**Calculated Fermi velocity and density of states near the Fermi level for crystals of two elements**

This entry holds the Fermi velocity and density of states near the Fermi level of 14 crystals of two elements, as calculated with PBE in ABINIT. The crystal structures had been relaxed with PBEsol before these calculations. Unlike the other columns, the mean atomic mass is taken from the formula rather than calculated.

```
crystal,mean Fermi velocity (×10⁵ m/s),DOS within 0.2 eV of the Fermi level (states/eV per atom),mean atomic mass (u)
Pt2Si (I4/mmm),10.57,0.25,139
CdSi2 (R-3m),11.28,0.28,56
PtSi (CsCl type),9.87,0.32,112
Hf2Au (I4/mmm),4.97,0.36,185
SiGe (NiAs type),11.29,0.36,50
Ga2Pt (antifluorite),10.54,0.38,112
Hf2Ag (I4/mmm),4.69,0.41,155
AlNi (CsCl type),7.21,0.41,43
PtSi (rock salt),9.51,0.41,112
SiPb (I-4m2),12.12,0.46,118
TaAl2 (P6/mmm),4.10,0.65,78
Fe2Ni (antifluorite),2.79,1.06,57
CuO (wurtzite),2.24,1.14,40
CuRu (CsCl type),3.91,1.19,82
```

SiPb has the highest Fermi velocity here, at 12.12 ×10⁵ m/s, and CuO the lowest, at 2.24 ×10⁵ m/s. Broadly, a higher Fermi velocity comes with a lower density of states near the Fermi level in this table, although the pattern is not strict. The tendency does not hold for SiPb and Hf2Au. Although SiPb has the higher Fermi velocity, 12.12 ×10⁵ m/s compared with 4.97 ×10⁵ m/s, its density of states near the Fermi level of 0.46 states/eV per atom is higher than the 0.36 states/eV per atom of Hf2Au. Taking the 6 crystals that contain silicon separately, their mean Fermi velocity comes to 10.77 ×10⁵ m/s, while the others average 5.06 ×10⁵ m/s.